**Crystals of space group Cm that contain nitrogen and their band gap, density and mean nearest-neighbour distance**

For 16 crystals of space group Cm that contain nitrogen, we calculated the band gap, density and mean nearest-neighbour distance with PBE, running VASP. Here is what came out.

| crystal | band gap (eV) | density (g/cm³) | mean nearest-neighbour distance (Å) |
|---|---|---|---|
| Si4SN4O | 4.60 | 2.812 | 1.75 |
| Sc2AlBN4 | 2.27 | 3.344 | 1.77 |
| Ta3NbN4O4 | 2.01 | 7.615 | 1.95 |
| YAl2Ga2N5 | 1.85 | 5.575 | 2.04 |
| Sc3AlB2N6 | 1.63 | 2.921 | 1.72 |
| CuAgN2O4 | 1.47 | 3.346 | 1.45 |
| Al2GaIn2N5 | 1.08 | 5.487 | 1.97 |
| Al2B4P5N | 0.95 | 2.843 | 1.87 |
| YScB2N4 | 0.72 | 3.500 | 1.67 |
| AlIn2N3 | 0.62 | 5.885 | 2.02 |
| TiTaWN3 | 0.00 | 12.213 | 2.17 |
| In4As2PN | 0.00 | 5.447 | 2.42 |
| Nb3Mo5N8 | 0.00 | 8.700 | 2.18 |
| GaIn5N6 | 0.00 | 6.571 | 2.11 |
| ZrHfN2 | 0.00 | 10.386 | 2.26 |
| Hf3NbC2N2 | 0.00 | 11.922 | 2.25 |

As a rough rule here, the larger the band gap, the smaller the mean nearest-neighbour distance. A case that breaks the pattern is Ta3NbN4O4 next to YScB2N4. Its band gap is larger, 2.01 eV compared with 0.72 eV, and still its mean nearest-neighbour distance is larger, 1.95 Å compared with 1.67 Å. Averaged over the 3 crystals that contain oxygen, the band gap is 2.69 eV. The other crystals average 0.70 eV.